**Computed density of states near the Fermi level and work function of films that contain arsenic**

Calculations with LDA in GPAW 26.7.0 give the density of states near the Fermi level and work function of 8 films that contain arsenic. The table collects the results. A prior relaxation with r2SCAN provided the crystal structures.

| crystal | crystal structure | film | DOS within 0.2 eV of the Fermi level (states/eV per atom) | work function (eV) |
|---|---|---|---|---|
| AlInAs2(10-10) | P-3m1 | 10.0 Å | 0.48 | 5.167 |
| NiAs2(100) | Pnnm | 4.7 Å | 0.67 | 5.048 |
| TaNbAsP(010) | Imm2 | 6.8 Å | 0.55 | 4.945 |
| TaSiAs(100) | P4/nmm | 8.7 Å | 0.50 | 4.827 |
| InAs(110) | rock salt | 4.0 Å | 0.37 | 4.800 |
| SnAs(110) | rock salt | 16.2 Å | 0.43 | 4.679 |
| BaRh2As2(101) | I4/mmm | 7.7 Å | 0.28 | 4.005 |
| Sc6As2S(110) | C2/m | 14.1 Å | 1.29 | 3.537 |

The work function spans a range from 3.537 eV for Sc6As2S(110) to 5.167 eV for AlInAs2(10-10). In this table, the work function and the density of states near the Fermi level show no clear relation.